Calculated elastic constant C12, effective hole mass, estimated Vickers hardness and minimum direct gap of crystals that contain phosphorus

The table covers 9 crystals that contain phosphorus. Each row gives elastic constant C12, effective hole mass, estimated Vickers hardness and minimum direct gap as calculated with WC, using GPAW.

| crystal | C12 (GPa) | hole mass (mₑ) | estimated Vickers hardness (GPa) | minimum direct gap (eV) |
|---|---|---|---|---|
| AlP (wurtzite) | 61.5 | 0.44 | 6.7 | 2.33 |
| BP (wurtzite) | 63.8 | 0.36 | 24.8 | 2.72 |
| Al3AsP2 (I-4m2) | 35.3 | 0.30 | 6.6 | 1.75 |
| AlB2AsP2 (I-4m2) | 32.1 | 0.28 | 13.3 | 0.58 |
| BP (zinc blende) | 81.2 | 0.28 | 24.7 | 3.40 |
| Al3As2P (P3m1) | 49.9 | 0.27 | 6.3 | 2.08 |
| GaP (wurtzite) | 57.9 | 0.24 | 7.5 | 1.25 |
| InP (zinc blende) | 53.6 | 0.11 | 4.9 | 0.54 |
| Ga5As4P (I-4) | 44.9 | 0.09 | 6.5 | 0.58 |

BP (zinc blende) has the highest elastic constant C12 in the table, 81.2 GPa, and AlB2AsP2 the lowest, 32.1 GPa. I see a tendency for the elastic constant C12 to be higher in crystals whose minimum direct gap is larger.

Al3AsP2 and InP go against this: Al3AsP2 has the larger minimum direct gap (1.75 eV against 0.54 eV), yet its elastic constant C12 is lower, 35.3 GPa against 53.6 GPa. Take BP (wurtzite) 63.8 GPa, AlP 61.5 GPa, GaP 57.9 GPa: one element moves down its group, and each step lowers the elastic constant C12. The crystals that contain arsenic (4 of them) have a mean elastic constant C12 of 40.5 GPa, the others one of 63.6 GPa.